The table holds calculated electron affinity, ionisation energy and band gap. It covers 12 films that contain oxygen. The method is rev-vdW-DF2, and the program is VASP 6.6.1. The input structures had been relaxed with PBEsol.

| crystal | crystal structure | film | electron affinity (eV) | ionisation energy (eV) | band gap (eV) |
|---|---|---|---|---|---|
| Al2O3(0001) | R-3c | 8.7 Å | 2.2 | 6.930 | 4.70 |
| ZrO2(100) | Pca2_1 | 13.1 Å | 3.9 | 7.489 | 3.56 |
| LiSiNO(100) | Pca2_1 | 5.2 Å | 2.7 | 6.053 | 3.39 |
| WPbO4(001) | I4_1/a | 11.9 Å | 4.3 | 7.305 | 3.02 |
| HfTiO4(010) | P2_12_12 | 10.1 Å | 4.2 | 7.000 | 2.83 |
| Ga2O3(0001) | R-3c | 11.2 Å | 4.3 | 7.138 | 2.82 |
| TiO2(100) | P2_1/c | 4.7 Å | 5.5 | 7.864 | 2.37 |
| HfO2(100) | P4_2/nmc | 5.3 Å | 2.5 | 4.863 | 2.35 |
| Ba2LaSbO6(010) | C2/m | 6.1 Å | 3.1 | 4.726 | 1.59 |
| MgZnO2(10-10) | R-3m | 5.2 Å | 3.6 | 4.235 | 0.60 |
| CsCuO(100) | Cmcm | 11.8 Å | 1.9 | 2.457 | 0.54 |
| Sr2PdO3(001) | – | 13 Å, Sr at the surface | 2.8 | 3.127 | 0.33 |

A larger band gap tends to go with a higher ionisation energy. Compare Al2O3(0001) with TiO2(100). The band gap of Al2O3(0001), 4.70 eV, is larger than the 2.37 eV of TiO2(100). The ionisation energy of Al2O3(0001), 6.930 eV, is lower than the 7.864 eV of TiO2(100). This goes against the tendency. A further case runs against the tendency. For LiSiNO(100), the band gap is 3.39 eV, and for Ga2O3(0001) it is 2.82 eV. The ionisation energy of LiSiNO(100) is lower, at 6.053 eV compared to 7.138 eV for Ga2O3(0001).